Calculations with PBE+rVV10L in VASP gave band gaps for 7 crystals that contain molybdenum, as tabulated below. Structural relaxation was done separately, with rVV10, before these runs. The mean atomic mass needs no calculation. It is fixed by the formula.

```
crystal	structure	mean atomic mass (u)	band gap (eV)
WMo3Te8	Pmm2	124.37	0.73
WMoTe2Se2	P-6m2	115.49	0.68
Mo2Te3Se	P3m1	108.95	0.55
WMo3Se6S2	P3m1	84.14	0.52
ZrVMo2Se8	P-3m1	80.49	0.00
Hf3MoS8	P-3m1	73.99	0.00
WMo3O12	Pm	41.48	1.42
```

In this table, band gap and mean atomic mass show no clear relation. Averaged over the 4 crystals that contain tungsten, band gap is 0.84 eV. Over the other crystals it is 0.18 eV.